Calculated effective hole mass, effective electron mass and band gap, crystals that contain tin

This table holds effective hole mass, effective electron mass and band gap of 8 crystals that contain tin. None of it is measured. I calculated everything with r2SCAN+D3(BJ) in VASP. The mean atomic mass column comes straight from the formula.

```
crystal,structure,hole mass (mₑ),electron mass (mₑ),mean atomic mass (u),band gap (eV)
SnH20Se2C8Cl4,P2_1/c,2.980,1.74,15,3.065
ZnSnO3,R32,1.647,0.22,46,1.870
SnSeS,Pc,0.549,0.27,77,1.776
SnO,Pmn2_1,0.722,0.35,67,1.665
SnSe2,Ibam,0.552,0.51,92,1.589
Pt2Sn3S10,C2/m,1.423,0.71,71,1.556
Sn2O3,C2/m,1.034,0.36,57,1.554
ZnSn3O4,I4mm,0.997,0.33,61,1.498
```

The effective hole mass ranges from 0.549 mₑ for SnSeS to 2.980 mₑ for SnH20Se2C8Cl4. The mean atomic mass and the effective hole mass tend to move in opposite directions here. Compare Pt2Sn3S10 and ZnSn3O4. The mean atomic mass of Pt2Sn3S10 is higher (71 u against 61 u), but its effective hole mass, 1.423 mₑ, is larger than that of ZnSn3O4, 0.997 mₑ.